We calculated the effective hole mass, maximum zone-centre phonon frequency without LO shift and minimum optical phonon frequency of 9 crystals of four elements with PBE, using VASP, and collected the results in the table below. The column for mean atomic mass followed from the composition alone and did not depend on the calculations.

```
crystal             hole mass (mₑ)  max. phonon at Γ, no LO shift (cm⁻¹)  min. optical phonon at Γ (cm⁻¹)  mean atomic mass (u)
Mg2ZnCdO4 (R3m)                1.2                                 571.9                             92.4                  36.3
Ca6AsPCl6 (P4/mmm)             0.4                                 279.1                             60.5                  39.9
GeSnTeSe (R3m)                 0.2                                 164.7                             58.8                  99.5
BaCd2AsP (P4mm)                0.3                                 266.9                             50.2                  93.6
Zn2CdTeS2 (Imm2)               0.5                                 279.0                             47.2                  72.5
Zn2Cd3TeSe4 (Cm)               0.2                                 195.5                             38.1                  91.1
Lu2BeP2S (P-6m2)               0.4                                 914.5                             12.4                  75.5
AlGaInN3 (Imm2)                0.6                                 599.1                           -123.0                  42.3
Y2AlInN4 (I-4m2)               0.8                                 578.1                           -283.5                  47.0
```

The mean atomic mass tended to fall as the effective hole mass rose. One deviation concerned Y2AlInN4 and Ca6AsPCl6. Although Y2AlInN4 had the larger effective hole mass, with 0.8 mₑ against 0.4 mₑ, its mean atomic mass (47.0 u) was higher than that of Ca6AsPCl6 (39.9 u). The mean effective hole mass was 0.3 mₑ among the 3 crystals that contain tellurium and 0.6 mₑ among the others. Negative entries in the phonon frequency table stood for imaginary frequencies. These indicated that the structure, as given, was not a stable form.